# Gap between filled and empty levels and substitution energy in point defects in crystals that contain oxygen

The values in the following table are the gap between filled and empty levels and substitution energy of 10 point defects in crystals that contain oxygen. I obtained them from PBEsol calculations carried out in Quantum ESPRESSO.

| crystal | crystal structure | defect | gap between filled and empty levels (eV) | substitution energy (eV) |
|---|---|---|---|---|
| LaAlO3 | R-3c | Cd-doped, cell of 40 atoms | 0.000 | 8.5 |
| Si3SnO8 | C2 | Ge-doped, cell of 24 atoms | 3.476 | 3.7 |
| ScInO3 | R3c | Ga-doped, cell of 40 atoms | 2.913 | -0.4 |
| AlInO3 | R3c | Si-doped, cell of 40 atoms | 0.000 | 2.2 |
| RbMgBO3 | P6_3/mmc | Ge-doped, cell of 36 atoms | 0.821 | 4.0 |
| YSc3O6 | R3 | Sn-doped, cell of 40 atoms | 0.000 | 6.6 |
| SiGe2SnO8 | C2 | Ga-doped, cell of 24 atoms | 0.222 | 2.2 |
| Al4CO4 | Cmc2_1 | N-doped, cell of 36 atoms | 0.680 | 5.0 |
| BeTeO4 | I-4 | B-doped, cell of 30 atoms | 0.000 | 0.9 |
| Na3AgO | Pm-3m | Cd-doped, cell of 35 atoms | 0.000 | 0.0 |

Between gap between filled and empty levels and substitution energy there is no evident link in these data. Defect energies in this entry are for neutral defects whose atoms are exchanged with the pure elements.